Table of formation energy, density and lattice parameter a for crystals of space group P2_1/c

Quantum ESPRESSO was used to calculate the formation energy, density and lattice parameter a of 6 crystals of space group P2_1/c with PBE+D3(BJ), and the results were entered in the table.

| crystal | formation energy (eV/atom) | density (g/cm³) | a (Å) |
|---|---|---|---|
| As2S3 | −0.2054 | 3.721 | 4.040 |
| As2O3 | −1.1317 | 4.189 | 4.529 |
| SbAsO3 | −1.2371 | 5.109 | 4.511 |
| As2Se3 | −0.0848 | 5.338 | 4.067 |
| Sb2O3 | −1.2906 | 5.603 | 4.222 |
| BiSe | −0.1947 | 8.120 | 5.852 |

As2Se3 showed the highest formation energy in the table (−0.0848 eV/atom), while the lowest formation energy, −1.2906 eV/atom, was found for Sb2O3. Between the formation energy and the density, the table revealed no consistent tendency. The 3 crystals that contain oxygen had a mean formation energy of −1.2198 eV/atom, the others a mean of −0.1616 eV/atom.